Table of band gaps for crystals that contain oxygen

For 8 crystals that contain oxygen I have put together the band gaps below. None of these numbers are measured. They come from r2SCAN calculations run in the unnamed plane-wave code. For the crystal structures, a relaxation with another method, PBE, was done first. The mean atomic mass column did not need any calculation, since it comes straight from the chemical formula.

| crystal | structure | band gap (eV) | mean atomic mass (u) |
|---|---|---|---|
| ZrWP2O2 | Cm | 0.0 | 61.5 |
| MgZn4CuO6 | P3m1 | 0.0 | 37.1 |
| NbO2 | I4_1/a | 0.5 | 41.6 |
| InAu7O4 | C2/m | 0.7 | 129.8 |
| SrVZnO4 | I4mm | 0.0 | 38.3 |
| KLaHf2O6 | Imm2 | 4.5 | 63.1 |
| TiO2 | C2/m | 3.1 | 26.6 |
| SrNb2PbO6 | P4/mmm | 0.0 | 57.7 |

Knowing the band gap of a crystal here tells you little about its mean atomic mass.